Point defects in crystals that contain silicon: change in volume per atom and density of states near the Fermi level

We run VASP 6.6.1 with r2SCAN on 14 point defects in crystals that contain silicon and report their calculated change in volume per atom and density of states near the Fermi level in the table.

| crystal | crystal structure | defect | change in volume (%) | DOS within 0.4 eV of the Fermi level (states/eV per atom) |
|---|---|---|---|---|
| Si5GePb2 | Cmm2 | 25% Al | −3.3 | 0.185 |
| ZrTaSi2 | R-3m | Mo-doped, cell of 28 atoms | −2.2 | 0.415 |
| SrAuSi3 | I4mm | Pd-doped, cell of 25 atoms | −0.9 | 0.281 |
| NiSi2 | fluorite | Co-doped, cell of 48 atoms | −0.8 | 0.268 |
| ZrTiSi2 | Pmn2_1 | 12.5% Ta | 0.0 | 0.336 |
| TiTaSi2 | P-6m2 | Ga-doped, cell of 36 atoms | 0.4 | 0.461 |
| Ti4AlSi3 | Pm | 8.33% Ga | 0.7 | 0.509 |
| Li2Si | R-3m | 25% Ag | 0.7 | 0.187 |
| Si2GeC | P3m1 | 25% Ga | 1.7 | 0.134 |
| CoNi2PtSi4 | Pm | 25% Ga | 2.8 | 0.334 |
| Si3C | P-4m2 | P-doped, cell of 32 atoms | 3.5 | 0.087 |
| Hf2SiC | Imm2 | 25% Sn | 4.4 | 0.589 |
| PdPtSi2 | Pmn2_1 | 12.5% Sb | 4.9 | 0.288 |
| Si3Ge7C6 | Cm | 16.7% P | 7.5 | 0.172 |

In this table, the change in volume per atom and the density of states near the Fermi level show no clear relation. Averaged over the 3 crystals that contain germanium, the density of states near the Fermi level comes to 0.164 states/eV per atom, against 0.341 states/eV per atom for the rest. The table places Hf2SiC with 25% Sn at the top in density of states near the Fermi level, with 0.589 states/eV per atom, and P-doped Si3C at the bottom, with 0.087 states/eV per atom.